Below are calculated values of the maximum zone-centre phonon frequency without LO shift, formation energy and minimum optical phonon frequency for 15 crystals of space group R3m. The method is rev-vdW-DF2, and the program is VASP. The mean atomic mass in the table was not calculated. It is taken from the formula.

| crystal | max. phonon at Γ, no LO shift (cm⁻¹) | mean atomic mass (u) | formation energy (eV/atom) | min. optical phonon at Γ (cm⁻¹) |
|---|---|---|---|---|
| BAsN2 | 964.00 | 28 | −0.0911 | 11 |
| GeSiC2 | 896.06 | 31 | 0.2799 | 167 |
| AlBAsN | 842.66 | 32 | −0.6360 | 154 |
| ZrSiC2 | 850.74 | 36 | 0.3260 | −100 |
| ScInAsCl | 362.37 | 68 | −0.9265 | 46 |
| Ga2AsBr | 266.63 | 74 | −0.3282 | 36 |
| MgPbS2 | 329.76 | 74 | −0.9446 | 28 |
| GaSe | 296.66 | 74 | −0.5654 | 54 |
| GaInSe2 | 257.59 | 86 | −0.4999 | 43 |
| SiPbSe3 | 411.62 | 94 | −0.2533 | 23 |
| SiPbAs2 | 417.95 | 96 | 0.1338 | 39 |
| InSe | 217.46 | 97 | −0.4835 | 37 |
| Bi2SeO2 | 343.53 | 106 | −0.8531 | −30 |
| MoTe2 | 280.04 | 117 | −0.2524 | 117 |
| Bi2Te2Se | 147.99 | 150 | −0.2665 | 41 |

The maximum zone-centre phonon frequency without LO shift is highest for BAsN2, with 964.00 cm⁻¹. It is lowest for Bi2Te2Se, with 147.99 cm⁻¹. Most crystals with a higher maximum zone-centre phonon frequency without LO shift have a lower mean atomic mass. The rule is not strict. SiPbAs2 does not fit the pattern when set beside Ga2AsBr. Its maximum zone-centre phonon frequency without LO shift is higher (417.95 cm⁻¹ against 266.63 cm⁻¹). Its mean atomic mass is higher (96 u against 74 u). A negative entry in the table marks an imaginary phonon frequency. It indicates that the structure is unstable in this form.